### Calculated maximum zone-centre phonon frequency without LO shift, minimum optical phonon frequency and mean nearest-neighbour distance for crystals of space group Pmm2

The table lists maximum zone-centre phonon frequency without LO shift, minimum optical phonon frequency and mean nearest-neighbour distance for 19 crystals of space group Pmm2, all calculated with MACE-MPA-0 in MACE.

| crystal | max. phonon at Γ, no LO shift (cm⁻¹) | min. optical phonon at Γ (cm⁻¹) | mean nearest-neighbour distance (Å) |
|---|---|---|---|
| Mg3Zn2Cd3O8 | 530.5 | -119.0 | 2.15 |
| Zr2HfGeSe8 | 259.7 | -75.3 | 2.60 |
| HfTa3Si4 | 344.3 | -68.6 | 2.61 |
| AuSn2BiO6 | 675.0 | -48.7 | 2.09 |
| CaZnAsI | 270.1 | 15.4 | 2.68 |
| Ba10Al10InPb | 266.1 | 26.6 | 3.19 |
| CsGaSeO | 383.7 | 31.1 | 2.32 |
| CuAgSn2 | 159.2 | 31.2 | 2.83 |
| Ge2SnPb3C2 | 401.2 | 33.7 | 2.43 |
| SrHgPI | 305.0 | 35.4 | 2.84 |
| PdPt5Si5Ge | 369.7 | 43.4 | 2.44 |
| Al3In3AsP5 | 418.7 | 53.8 | 2.45 |
| MgZn3Se4 | 278.5 | 54.2 | 2.50 |
| CuPd5Sn2 | 184.1 | 57.7 | 2.77 |
| Pt2WMo | 178.7 | 81.3 | 2.73 |
| Ru5Re3 | 191.3 | 86.1 | 2.68 |
| CoPdGe2 | 215.6 | 88.3 | 2.46 |
| NiRu3 | 202.6 | 110.4 | 2.61 |
| TiFeCoNi | 266.0 | 140.6 | 2.53 |

Where the mean nearest-neighbour distance is larger, the maximum zone-centre phonon frequency without LO shift tends to be lower. SrHgPI goes against this: its mean nearest-neighbour distance is larger than that of NiRu3 (2.84 Å against 2.61 Å), yet its maximum zone-centre phonon frequency without LO shift of 305.0 cm⁻¹ is higher than the 202.6 cm⁻¹ of NiRu3.

Negative values in the phonon table stand for imaginary frequencies. These show that the structure is not stable in this form.